Point defects in crystals that contain germanium: calculated distance to the site's neighbours and maximum gap near the Fermi level

The following table gathers calculated values of the distance to the site's neighbours and maximum gap near the Fermi level for 12 point defects in crystals that contain germanium. All of them come from PBEsol calculations carried out in GPAW 26.7.0.

\begin{tabular}{lrrrr}
\hline
crystal & crystal structure & defect & mean distance to neighbours (Å) & max. gap near the Fermi level (eV) \\
\hline
GeSnO4 & P-42\_1m & Ta-doped, cell of 24 atoms & 2.006 & 1.28 \\
GeC & P3m1 & 5\% Sb & 2.090 & 1.66 \\
GeO2 & rutile & 12.5\% F & 2.104 & 0.48 \\
HfGeSn2N4 & Cm & 25\% Sb & 2.167 & 1.09 \\
Si3Ge & Pmma & 25\% P & 2.328 & 0.37 \\
GeAsSe & – & 12.5\% Ga, sheet & 2.449 & 1.81 \\
SiGe & zinc blende & Al-doped, cell of 32 atoms & 2.454 & 0.41 \\
GeAs & – & 16.7\% Al, sheet & 2.514 & 1.07 \\
GeS & – & 5.56\% Sb, sheet & 2.593 & 0.84 \\
Si5Ge3 & P-43m & 5\% Sb & 2.615 & 0.42 \\
Ge3TeSeS & P3m1 & Bi-doped, cell of 24 atoms & 2.774 & 0.22 \\
GeBiSbTe4 & – & Hf-doped, sheet, cell of 28 atoms & 2.888 & 0.34 \\
\hline
\end{tabular}

Crystals with a larger distance to the site's neighbours mostly show a smaller maximum gap near the Fermi level, even if a few do not follow this pattern. Compare GeS with 5.56% Sb with Si3Ge with 25% P. Although GeS with 5.56% Sb has the larger distance to the site's neighbours (2.593 Å versus 2.328 Å), its maximum gap near the Fermi level of 0.84 eV is larger than that of Si3Ge with 25% P, which is 0.37 eV.